Maximum atomic spin moment and gap between filled and empty levels of point defects in crystals that contain oxygen

In the following table, 9 point defects in crystals that contain oxygen are compared by their maximum atomic spin moment and gap between filled and empty levels. These values come from calculations with PBEsol in CP2K. The crystal structures used here had been relaxed beforehand with a different method, HSE06.

```
crystal	crystal structure	defect	max. spin moment of an atom (μB)	gap between filled and empty levels (eV)
HfNb3O6	R-3	Br-doped, cell of 40 atoms	0.4	0.04
LaVO4	P2_1/c	W-doped, cell of 24 atoms	0.9	0.13
LuVO4	I4_1/amd	P-doped, cell of 36 atoms	0.8	0.33
Al2O3	Pbcn	Ge-doped, cell of 40 atoms	0.8	0.35
Nb2O5	C2/c	Ge-doped, cell of 28 atoms	0.7	0.41
TiO2	I4_1/amd	As-doped, cell of 30 atoms	0.7	0.46
HfO2	P2_1/c	As-doped, cell of 24 atoms	0.7	0.51
V2O5	C2/c	5% N	0.9	0.58
NbAlO4	C2/m	P-doped, cell of 48 atoms	0.7	0.71
```

The largest gap between filled and empty levels is found for P-doped NbAlO4 and the smallest for Br-doped HfNb3O6, with values of 0.71 eV and 0.04 eV. Comparing the gap between filled and empty levels with the maximum atomic spin moment does not show a clear pattern in this table.